Take 11 single layers. Their work function and density of states near the Fermi level, as listed below, were obtained from r2SCAN calculations in VASP 6.6.1.

| crystal | work function (eV) | DOS within 0.2 eV of the Fermi level (states/eV per atom) |
|---|---|---|
| PdBr2 | 5.61 | 2.24 |
| CuCl2 | 6.62 | 1.01 |
| PtSe | 5.16 | 0.57 |
| PtTe | 4.74 | 0.55 |
| PtS | 5.50 | 0.51 |
| Hf3NbSe8 | 5.15 | 0.40 |
| MgGe12 | 4.46 | 0.39 |
| TiSiTe | 4.88 | 0.36 |
| ReMoTe4 | 4.45 | 0.31 |
| Hf2PTe2 | 4.97 | 0.29 |
| Nb2PdTe6 | 4.84 | 0.25 |

Now compare the work function with the density of states near the Fermi level. Crystals whose work function is larger mostly have a higher density of states near the Fermi level too. This is a tendency, not a strict rule. Not every pair follows this. For Hf2PTe2, the work function is 4.97 eV, above the 4.74 eV of PtTe. But the density of states near the Fermi level of Hf2PTe2 is 0.29 states/eV per atom, which is lower than the 0.55 states/eV per atom of PtTe. Now split the table. 5 crystals contain tellurium. Their mean density of states near the Fermi level is 0.35 states/eV per atom. The others average 0.85 states/eV per atom. PdBr2 has the highest density of states near the Fermi level here, 2.24 states/eV per atom. Nb2PdTe6 has the lowest, 0.25 states/eV per atom.